## Density, mean nearest-neighbour distance and effective electron mass calculated for crystals of space group C2/m

Calculated values of the density, mean nearest-neighbour distance and effective electron mass are reported for 11 crystals of space group C2/m. CP2K 2026.2 was used throughout, with LDA as the method. Unlike the other columns, the mean atomic mass is determined by the composition alone and was not calculated.

| crystal | density (g/cm³) | mean nearest-neighbour distance (Å) | electron mass (mₑ) | mean atomic mass (u) |
|---|---|---|---|---|
| GaB2N3 | 3.59 | 1.489 | 0.55 | 22.2 |
| Al4GeO8 | 4.09 | 1.781 | 0.42 | 23.7 |
| AlGaO3 | 4.88 | 1.792 | 0.32 | 28.9 |
| YAl2GaN4 | 5.62 | 2.037 | 0.43 | 33.6 |
| Ga4GeO8 | 5.71 | 1.845 | 0.26 | 36.9 |
| AlGa2Cu3O6 | 6.05 | 1.868 | 0.53 | 37.8 |
| ScInCu2O4 | 5.66 | 1.890 | 0.49 | 43.9 |
| In2Ge2O7 | 5.82 | 1.797 | 0.25 | 44.3 |
| Cd3SiGe2N6 | 7.90 | 2.065 | 0.16 | 49.6 |
| In4GeO8 | 6.53 | 1.994 | 0.20 | 50.8 |
| Bi4BrNO4 | 9.35 | 2.316 | 0.24 | 99.4 |

A tendency for the effective electron mass to be smaller in crystals whose mean atomic mass is higher can be seen in the table. A deviation is observed for AlGa2Cu3O6 compared with Al4GeO8. Its mean atomic mass is higher (37.8 u against 23.7 u), but its effective electron mass (0.53 mₑ) is larger than that of Al4GeO8 (0.42 mₑ).

A mean effective electron mass of 0.26 mₑ is obtained for the 5 crystals that contain germanium, and one of 0.43 mₑ for the remaining crystals. The smallest effective electron mass is obtained for Cd3SiGe2N6, with 0.16 mₑ, and the largest for GaB2N3, with 0.55 mₑ. The series Al4GeO8 0.42 mₑ, Ga4GeO8 0.26 mₑ, In4GeO8 0.20 mₑ differs by a single element taken from successive rows of one group, and the effective electron mass falls at every step.